# Longitudinal speed of sound and density of crystals that contain palladium

The values in the following table are longitudinal speed of sound and density for 13 crystals that contain palladium, all computed with PBEsol in Quantum ESPRESSO 7.5.

| crystal | longitudinal speed of sound (km/s) | density (g/cm³) |
|---|---|---|
| ZnPd (P4/mmm) | 4.96 | 10.425 |
| PdRuGe (half-Heusler) | 5.19 | 9.935 |
| Ni3Pd (Cu3Au type) | 5.83 | 10.165 |
| YInPd2 (Heusler) | 4.23 | 9.251 |
| BaPd2 (cubic Laves) | 3.78 | 9.363 |
| LiHfAlPd (F-43m) | 5.15 | 8.585 |
| InPd (CsCl type) | 4.13 | 10.761 |
| YPd3 (Cu3Au type) | 4.76 | 10.131 |
| K2PdF6 (Fm-3m) | 3.05 | 3.541 |
| PdRh (P4/mmm) | 5.60 | 12.362 |
| PdP2 (C2/c) | 6.04 | 5.679 |
| Pd3Rh (Cu3Au type) | 5.21 | 12.240 |
| PdO (P4_2/mmc) | 5.27 | 8.184 |

Longitudinal speed of sound and density do not appear to be connected in any clear way here. LiHfAlPd and Pd3Rh are almost equal in longitudinal speed of sound, at 5.15 km/s and 5.21 km/s, but clearly apart in density, at 8.585 g/cm³ and 12.240 g/cm³.